Calculations with PBE in VASP give the elastic constant C12, density of states near the Fermi level and elastic constant C11 of the 13 crystals of two elements listed here.

```
crystal     structure  C12 (GPa)  DOS within 0.2 eV of the Fermi level (states/eV per atom)  C11 (GPa)
Fe3Ge      Cu3Au type      155.4                                                       0.74     227.35
NbMo2          I4/mmm      142.8                                                       0.49     409.49
CoH         rock salt      139.5                                                       0.63     350.07
Co2P     antifluorite      121.0                                                       0.54     425.24
Ti2Ni    antifluorite      101.1                                                       1.87     152.19
VZn3       Cu3Au type       87.3                                                       0.51     174.58
LaPd3      Cu3Au type       81.0                                                       0.25     165.77
InCu        CsCl type       72.5                                                       0.40      65.81
Zr2Zn          I4/mmm       70.2                                                       1.09     135.25
Ge3Sn5          P-43m       30.5                                                       0.08      67.36
SiPb      zinc blende       29.2                                                       0.11      63.56
Si3C              R3m       24.3                                                       0.19     136.79
ScSb        rock salt       23.5                                                       0.18     151.12
```

Crystals with a higher density of states near the Fermi level tend to have a higher elastic constant C12 as well. One counterexample is Zr2Zn, whose density of states near the Fermi level of 1.09 states/eV per atom is higher than that of NbMo2 (0.49 states/eV per atom), although its elastic constant C12, 70.2 GPa, is lower than the 142.8 GPa of NbMo2. The highest density of states near the Fermi level in the table belongs to Ti2Ni (1.87 states/eV per atom), the lowest to Ge3Sn5 (0.08 states/eV per atom).